## Defect formation energy and maximum gap near the Fermi level of indium vacancies

We tabulate the defect formation energy and maximum gap near the Fermi level for 9 indium vacancies. Every entry was calculated. The method is PBEsol, and the program is Quantum ESPRESSO.

```
crystal     crystal structure                                                               defect  defect formation energy (eV)  max. gap near the Fermi level (eV)
Al2InAsP2                Imm2                                         In vacancy, cell of 29 atoms                         3.455                               0.751
AlInP2                  P-4m2  In vacancy, −1% biaxial strain in the (001) plane, cell of 31 atoms                         3.997                               1.138
ScAlIn2O6                  R3                           In vacancy (site 2 of 2), cell of 39 atoms                         8.234                               2.571
MgIn2S4                spinel                                         In vacancy, cell of 27 atoms                         4.419                               1.518
Ga2In2AsP3               Pmm2                  In vacancy (next to 2 As and 2 P), cell of 31 atoms                         3.225                               0.297
ScInN2                   R-3m                                         In vacancy, cell of 27 atoms                         4.731                               2.014
InCl                     Cmcm                                         In vacancy, cell of 23 atoms                         0.683                               1.135
GaInCu2Te4                I-4                                         In vacancy, cell of 31 atoms                         1.691                               0.242
YSc2InN4                 P2/m                                         In vacancy, cell of 31 atoms                         4.873                               0.824
```

Crystals with a higher defect formation energy mostly have a larger maximum gap near the Fermi level as well. This is a tendency, not a strict rule. The In vacancy in Al2InAsP2 and the In vacancy in InCl go against this tendency. The In vacancy in Al2InAsP2 has the higher defect formation energy, 3.455 eV against 0.683 eV. Yet its maximum gap near the Fermi level is smaller, 0.751 eV against 1.135 eV. The In vacancy in YSc2InN4 and the In vacancy in AlInP2 likewise go against the tendency. The defect formation energy of the In vacancy in YSc2InN4 (4.873 eV) is higher than that of the In vacancy in AlInP2 (3.997 eV). Even so, the maximum gap near the Fermi level of the In vacancy in YSc2InN4 (0.824 eV) is smaller than that of the In vacancy in AlInP2 (1.138 eV).

All defects here carry no charge. The energies refer to exchange of atoms with the pure elements.